**Table of density of states near the Fermi level and maximum atomic spin moment for films that contain nickel**

This entry collects density of states near the Fermi level and maximum atomic spin moment for 8 films that contain nickel. None of the values is measured: I calculated all of them in SIESTA with PBEsol. Before these calculations I relaxed the crystal structures with a different method, PBE.

| crystal | crystal structure | film | DOS within 0.2 eV of the Fermi level (states/eV per atom) | max. spin moment of an atom (μB) |
|---|---|---|---|---|
| Ni3Pt(100) | C2/m | 8.5 Å | 1.719 | 0.76 |
| Fe3Ni2(100) | C2/m | 5.8 Å | 1.117 | 2.78 |
| CoNiCu(110) | I4mm | 7.1 Å | 1.135 | 1.89 |
| NiPt(100) | C2/m | 17.4 Å | 1.618 | 0.83 |
| CoNiSi(110) | half-Heusler | 9.5 Å | 1.579 | 1.58 |
| FeNi(101) | P4/mmm | 8.2 Å | 0.900 | 2.91 |
| Fe3Co2Ni(110) | P4/mmm | 8.1 Å | 0.710 | 2.95 |
| Co2Ni2PdPt(001) | – | 13 Å, Pd at the surface | 1.307 | 1.89 |

A larger maximum atomic spin moment mostly goes with a lower density of states near the Fermi level in this table. Of the crystals listed, Fe3Co2Ni(110) has the largest maximum atomic spin moment, 2.95 μB, and Ni3Pt(100) the smallest, 0.76 μB. A mean maximum atomic spin moment of 2.88 μB for the 3 crystals that contain iron stands against a mean of 1.39 μB for all others.